## Table of maximum zone-centre phonon frequency without LO shift and lattice parameter a for crystals of space group P4_2/mmc that contain oxygen

For 6 crystals of space group P4_2/mmc that contain oxygen, the maximum zone-centre phonon frequency without LO shift and lattice parameter a were computed with LDA using SIESTA, and the results are collected in the following table. The mean atomic mass listed for each crystal is fixed by its formula rather than computed.

| crystal | max. phonon at Γ, no LO shift (cm⁻¹) | a (Å) | mean atomic mass (u) |
|---|---|---|---|
| NiO | 694 | 2.74 | 37 |
| ZnO | 663 | 2.94 | 41 |
| CoO | 642 | 2.63 | 37 |
| PdO | 633 | 3.00 | 61 |
| AgO | 506 | 3.19 | 62 |
| NaO | 437 | 3.96 | 19 |

In general, the lattice parameter a is smaller where the maximum zone-centre phonon frequency without LO shift is higher. A counterexample is NiO, whose maximum zone-centre phonon frequency without LO shift (694 cm⁻¹) is higher than that of CoO (642 cm⁻¹) but whose lattice parameter a (2.74 Å) is larger than the value for CoO (2.63 Å). The lattice parameters a range from 2.63 Å for CoO to 3.96 Å for NaO.